For 20 gallium-doped crystals, the table gives distance to the site's neighbours, change in volume per atom and substitution energy as calculated with PET-MAD-S 1.6 in UPET.

```
crystal     crystal structure                                                               defect  mean distance to neighbours (Å)  change in volume (%)  substitution energy (eV)
CdHgS2                    R3m                                           Ga-doped, cell of 28 atoms                            2.328                  -1.6                    -0.099
SnSe                rock salt                                           Ga-doped, cell of 32 atoms                            3.004                  -1.3                     0.220
In                     I4/mmm                                           Ga-doped, cell of 32 atoms                            3.276                  -0.8                     0.266
HgCdTe2                  P3m1                                           Ga-doped, cell of 36 atoms                            2.683                  -0.8                    -0.471
GeSb2Te4                 R-3m                                           Ga-doped, cell of 28 atoms                            2.923                  -0.3                    -0.571
Ti2AlC               P6_3/mmc                                           Ga-doped, cell of 32 atoms                            2.965                  -0.2                    -0.243
CaAl9CoAu               P-6m2                                           Ga-doped, cell of 24 atoms                            2.802                  -0.1                     0.146
AuPd                   P4/nmm                                           Ga-doped, cell of 32 atoms                            2.803                  -0.1                    -1.687
TiTaAl8                  P2/m                                           Ga-doped, cell of 40 atoms                            2.852                   0.0                     0.163
SiGe2                    C2/m  Ga-doped, +0.5% biaxial strain in the (001) plane, cell of 36 atoms                            2.423                   0.0                    -0.132
V3Ge                    Pm-3n                                           Ga-doped, cell of 32 atoms                            2.661                   0.1                     0.624
MgO                  wurtzite                                           Ga-doped, cell of 36 atoms                            1.882                   0.2                     2.767
Si4Ge5Sn                I-4m2                                           Ga-doped, cell of 30 atoms                            2.447                   0.4                    -0.289
Si13Ge3                    Cm                                           Ga-doped, cell of 32 atoms                            2.390                   0.5                     0.160
Be2Si2As3P                 Pm                                           Ga-doped, cell of 32 atoms                            2.420                   0.6                    -0.490
HgZnTe2                   R3m                                           Ga-doped, cell of 28 atoms                            2.699                   0.9                     0.412
TiSiC2                 P6_3mc                                           Ga-doped, cell of 32 atoms                            2.043                   0.9                     1.671
Si2PbC3                  P3m1                                           Ga-doped, cell of 36 atoms                            2.084                   1.1                     1.172
Mg3CuO4                 Pm-3m                                           Ga-doped, cell of 32 atoms                            1.986                   1.1                    -2.526
YB4                    P4/mbm                                           Ga-doped, cell of 40 atoms                            1.970                   3.5                     4.547
```

In most cases, the change in volume per atom is smaller where the distance to the site's neighbours is larger. Ga-doped TiTaAl8 runs against this: its distance to the site's neighbours is larger than that of Ga-doped CdHgS2 (2.852 Å against 2.328 Å), yet its change in volume per atom, 0.0 %, is larger than the -1.6 % of Ga-doped CdHgS2. A mean distance to the site's neighbours of 2.873 Å belongs to the 3 crystals that contain aluminium. For the remaining crystals it is 2.472 Å. The distance to the site's neighbours hardly separates Ga-doped Mg3CuO4 (1.986 Å) from Ga-doped YB4 (1.970 Å). Their change in volume per atom, however, does: 1.1 % for Ga-doped Mg3CuO4 and 3.5 % for Ga-doped YB4. The defects are neutral, and their energies are for atoms exchanged with the pure elements.